**Table of band gaps for crystals of space group Cm that contain phosphorus**

The following table holds results for 14 crystals of space group Cm that contain phosphorus, namely their band gaps. These were computed with rSCAN in GPAW. Before these calculations, the structures had been relaxed with a different method, PBEsol. The mean atomic mass in the table is not a result of the calculations. It follows directly from the chemical formula.

| crystal | band gap (eV) | mean atomic mass (u) |
|---|---|---|
| Al8AsP7 | 0.818 | 31.72 |
| Al4AsP3 | 1.790 | 34.47 |
| Al2GaP3 | 1.914 | 36.10 |
| AlGa5P6 | 1.899 | 46.79 |
| Al4SbAs2P | 1.184 | 51.31 |
| Al3Ga3SbAs3P2 | 1.423 | 58.22 |
| Ga3In3AsP5 | 1.043 | 65.29 |
| NbAsP | 0.000 | 66.27 |
| Ga4SbAs2P | 0.396 | 72.68 |
| Ga4Sb2AsP | 0.630 | 78.54 |
| GaIn2As2P | 0.612 | 80.03 |
| GaIn5As3P3 | 0.606 | 80.13 |
| Ta3Nb3AsP5 | 0.000 | 87.61 |
| In4SbAs2P | 0.000 | 95.23 |

The mean atomic mass mostly runs against the band gap, so that a larger band gap tends to come with a lower mean atomic mass. Al8AsP7 and AlGa5P6 are one counterexample. The band gap of AlGa5P6 (1.899 eV) is larger than that of Al8AsP7 (0.818 eV), but the mean atomic mass of AlGa5P6 (46.79 u) is higher than that of Al8AsP7 (31.72 u). If only the 6 crystals that contain aluminium are considered, the mean band gap is 1.505 eV. The remaining crystals give a mean of 0.411 eV.